Computed values of maximum gap near the Fermi level and distance to the site's neighbours for point defects in crystals that contain germanium

In the following table I have gathered the maximum gap near the Fermi level and distance to the site's neighbours of 13 point defects in crystals that contain germanium, which were obtained from PBEsol calculations carried out in GPAW.

```
crystal   crystal structure                                                            defect  max. gap near the Fermi level (eV)  mean distance to neighbours (Å)
TiGe3O8                C2/m                                                           4.17% N                                 0.8                            1.944
SiGeO4                 Cmmm                                         F-doped, cell of 24 atoms                                 2.2                            2.050
GeS2                      –                                                   12.5% Ga, sheet                                 1.5                            2.304
Si3Ge3N8                P-6                                        Sb-doped, cell of 28 atoms                                 1.8                            2.045
Si3Ge5                   Cm                                        Al-doped, cell of 32 atoms                                 0.4                            2.460
Ge3N4                  P31c                                         O-doped, cell of 28 atoms                                 1.6                            1.926
GeSb2Te4                  –                                                     25% Si, sheet                                 0.3                            2.855
GeO2                 rutile                                         F-doped, cell of 24 atoms                                 0.9                            2.078
GeS                       –                                 As-doped, sheet, cell of 32 atoms                                 0.8                            2.610
SiGe2                  F222  P-doped, −1% biaxial strain in the (110) plane, cell of 30 atoms                                 0.3                            2.409
Si3GeO8                Cmmm                                         P-doped, cell of 24 atoms                                 0.7                            2.131
GeC             zinc blende                                                           12.5% P                                 0.3                            2.255
SiGe                   P3m1                                        Sb-doped, cell of 48 atoms                                 0.2                            2.628
```

The maximum gap near the Fermi level ranges from 0.2 eV for Sb-doped SiGe, which has the smallest maximum gap near the Fermi level, up to 2.2 eV for F-doped SiGeO4, which has the largest maximum gap near the Fermi level. The maximum gap near the Fermi level and the distance to the site's neighbours appear to be inversely linked, since a larger maximum gap near the Fermi level generally comes with a smaller distance to the site's neighbours in this set. As-doped GeS does not follow this trend, however: its maximum gap near the Fermi level is larger than that of GeC with 12.5% P (0.8 eV against 0.3 eV), yet its distance to the site's neighbours, 2.610 Å, is larger than the 2.255 Å of GeC with 12.5% P.